Values of Fermi velocities for 12 crystals of two elements. They were calculated in Elk 10.4.9 with PBEsol. Before these calculations, all structures had been relaxed with r2SCAN. Mean atomic mass does not depend on the calculations. The formula fixes it.

| crystal | structure | mean Fermi velocity (×10⁵ m/s) | mean atomic mass (u) |
|---|---|---|---|
| TiH | P4_2/mmc | 2.44 | 24 |
| CuO | rock salt | 4.71 | 40 |
| ZnS | rock salt | 3.58 | 49 |
| MnFe | WC type | 3.47 | 55 |
| SiSn | R-3m | 4.45 | 73 |
| PdRu | P4/nmm | 4.54 | 104 |
| AlIr | CsCl type | 4.54 | 110 |
| In2Pd | P4/mmm | 9.82 | 112 |
| InSb | C2/m | 11.25 | 118 |
| SnSb | P6/mmm | 13.38 | 120 |
| IrRu | P4/nmm | 6.39 | 147 |
| PtIr | Cmmm | 5.58 | 194 |

There is a tendency here. Crystals with a higher Fermi velocity usually have a higher mean atomic mass. CuO goes against this: its Fermi velocity is higher than that of SiSn (4.71 ×10⁵ m/s against 4.45 ×10⁵ m/s), yet its mean atomic mass is lower (40 u against 73 u). A further case runs against the trend. InSb has a higher Fermi velocity than PtIr (11.25 ×10⁵ m/s and 5.58 ×10⁵ m/s). Even so, the mean atomic mass of InSb is lower than that of PtIr (118 u and 194 u). Fermi velocity ranges from 2.44 ×10⁵ m/s for TiH to 13.38 ×10⁵ m/s for SnSb.